**Table of mean nearest-neighbour distance and net spin moment per atom for crystals that contain manganese**

The table below gives the mean nearest-neighbour distance and net spin moment per atom of 11 crystals that contain manganese, all calculated with PBEsol in VASP 6.6.1.

| crystal | structure | mean nearest-neighbour distance (Å) | net moment per atom (μB) |
|---|---|---|---|
| Mn3In2Co3 | P-4m2 | 2.6536 | 1.729 |
| Mn3Fe4Ni | C2/m | 2.4103 | 1.602 |
| Mn2Co4PbSb | P4/mmm | 2.5666 | 1.375 |
| MnFe2Ni5Pd4 | P4mm | 2.5325 | 1.174 |
| Mn7Co | Cmmm | 2.4062 | 1.172 |
| Mn2CoPdGe2 | P-6m2 | 2.4261 | 1.022 |
| Y2Mn2AlSb | Amm2 | 2.7356 | 0.911 |
| MnCr2O4 | C2/m | 1.9719 | 0.143 |
| MnAuS2 | R-3m | 2.2817 | 0.000 |
| Mn3NiN | P-4m2 | 2.0070 | 0.000 |
| MnAgF3 | cubic perovskite | 2.2043 | 0.000 |

Crystals with a larger net spin moment per atom tend to have a larger mean nearest-neighbour distance as well, although the relation is not strict. The tendency does not hold for Mn3Fe4Ni and Y2Mn2AlSb. With a net spin moment per atom of 1.602 μB, Mn3Fe4Ni exceeds Y2Mn2AlSb (0.911 μB), while its mean nearest-neighbour distance of 2.4103 Å is smaller than the 2.7356 Å of Y2Mn2AlSb.

Calculations of this kind do not show whether all of these crystals can be made, and some exist only on paper.